The table lists 14 crystals that contain tin with their density, minimum optical phonon frequency, transverse speed of sound and Young's modulus. Every value comes from my SevenNet-0 calculations in SevenNet 0.13.0.

| crystal | structure | density (g/cm³) | min. optical phonon at Γ (cm⁻¹) | transverse speed of sound (km/s) | Young's modulus (GPa) |
|---|---|---|---|---|---|
| Cu3Ag3Au2Sn4 | P2/m | 9.9 | -48.9 | 0.918 | 24.04 |
| Ni2CuAg3Sn2 | P-4m2 | 9.5 | 49.4 | 1.239 | 41.80 |
| InAuSn | P4/nmm | 9.3 | 28.2 | 0.782 | 16.41 |
| SrCaPd8Sn4 | I422 | 8.4 | 43.6 | 1.423 | 48.60 |
| CoSnBi2O6 | R3 | 8.3 | 74.5 | 1.862 | 77.12 |
| MgAuSn | P6_3mc | 8.2 | 36.1 | 0.991 | 23.11 |
| ZrHfSnSe6 | P3m1 | 6.4 | 20.9 | 1.558 | 42.91 |
| BaCaSn2O6 | Fm-3m | 6.0 | -185.0 | 3.674 | 204.10 |
| MgZnSn2O6 | R3 | 5.9 | 117.3 | 2.932 | 136.88 |
| ZnSnTeSe | R3m | 5.7 | 25.5 | 1.576 | 38.02 |
| SrSn3Te4 | Pm-3m | 5.6 | -41.1 | 1.831 | 48.41 |
| CdSi2SnO6 | C2/c | 4.8 | 56.9 | 2.778 | 96.44 |
| CaMoSnO6 | P312 | 4.7 | 63.4 | 2.706 | 91.33 |
| Si3SnO8 | C2 | 2.8 | 67.1 | 2.979 | 43.49 |

Where the Young's modulus is higher, the transverse speed of sound is mostly higher as well. One case that goes against this is CoSnBi2O6 and Si3SnO8: CoSnBi2O6 has the higher Young's modulus of the two (77.12 GPa against 43.49 GPa), yet its transverse speed of sound of 1.862 km/s is lower than the 2.979 km/s of Si3SnO8.

With a Young's modulus of 42.91 GPa, ZrHfSnSe6 is close to Si3SnO8 at 43.49 GPa. Their transverse speeds of sound, though, are 1.558 km/s and 2.979 km/s. The spread in transverse speed of sound is set by BaCaSn2O6, at 3.674 km/s, and InAuSn, at 0.782 km/s.

The negative numbers among the phonon frequencies are imaginary frequencies, following the usual convention. Where they appear, the structure isn't stable in this form. One caveat: calculations of this sort cannot confirm that every crystal here can be made, and some are only known on paper.